This table gives calculated values of the Fermi velocity and Drude plasma energy for 7 elemental crystals, obtained with PBEsol in FLEUR. The structures were not relaxed with the method used here but were obtained earlier with r2SCAN.

<table>
<tr><th>crystal</th><th>structure</th><th>mean Fermi velocity (×10⁵ m/s)</th><th>Drude plasma energy (eV)</th></tr>
<tr><td>Al</td><td>hcp</td><td>15.00</td><td>12.8</td></tr>
<tr><td>Ag</td><td>fcc</td><td>13.98</td><td>9.1</td></tr>
<tr><td>Rh</td><td>fcc</td><td>6.03</td><td>10.1</td></tr>
<tr><td>Ir</td><td>hcp</td><td>5.33</td><td>9.3</td></tr>
<tr><td>Pt</td><td>fcc</td><td>4.20</td><td>8.8</td></tr>
<tr><td>Pd</td><td>fcc</td><td>2.84</td><td>7.3</td></tr>
<tr><td>Pd</td><td>R-3m</td><td>2.31</td><td>6.0</td></tr>
</table>

- With some exceptions, the crystals with higher Fermi velocities are also those with higher Drude plasma energies.
- Ag and Rh run against this tendency. Although the Fermi velocity of Ag is higher, 13.98 ×10⁵ m/s as against 6.03 ×10⁵ m/s, its Drude plasma energy (9.1 eV) is lower than that of Rh (10.1 eV).
- Of the crystals listed, Al has the highest Drude plasma energy, 12.8 eV, and Pd (R-3m) has the lowest, 6.0 eV.